Crystals of space group P3m1: minimum direct gaps

The minimum direct gaps given here for 9 crystals of space group P3m1 are computed values. They come from PBEsol calculations carried out with Quantum ESPRESSO 7.5. Structural relaxation was done separately, using r2SCAN. The mean atomic mass is not a calculated result. It follows directly from the chemical formula.

| crystal | minimum direct gap (eV) | mean atomic mass (u) |
|---|---|---|
| TiSiC2 | 0.91 | 24.99 |
| SiC | 3.00 | 20.05 |
| GaAlAs2 | 0.80 | 61.64 |
| GaAlSb2 | 0.22 | 85.06 |
| ZrSiC2 | 0.76 | 35.83 |
| Al5Ga3As8 | 0.85 | 58.97 |
| SiGe2 | 0.67 | 57.78 |
| HfSiC2 | 0.76 | 57.65 |
| Zn8TeSe3S4 | 0.17 | 63.49 |

The minimum direct gap of SiC is the largest in this set, at 3.00 eV. At the other end, Zn8TeSe3S4 has a minimum direct gap of 0.17 eV. In this table, the minimum direct gap mostly falls as the mean atomic mass rises. A few crystals may depart from this. An example against the trend is Al5Ga3As8. Its mean atomic mass of 58.97 u exceeds the 35.83 u of ZrSiC2. Its minimum direct gap of 0.85 eV is nonetheless larger than that of ZrSiC2, which is 0.76 eV. GaAlAs2 and SiGe2 likewise depart from the tendency. Of the two, GaAlAs2 has the higher mean atomic mass (61.64 u against 57.78 u). Its minimum direct gap (0.80 eV) is still larger than that of SiGe2 (0.67 eV). Averaged over the 4 crystals that contain carbon, the minimum direct gap is 1.36 eV. Averaged over the rest, it is 0.54 eV.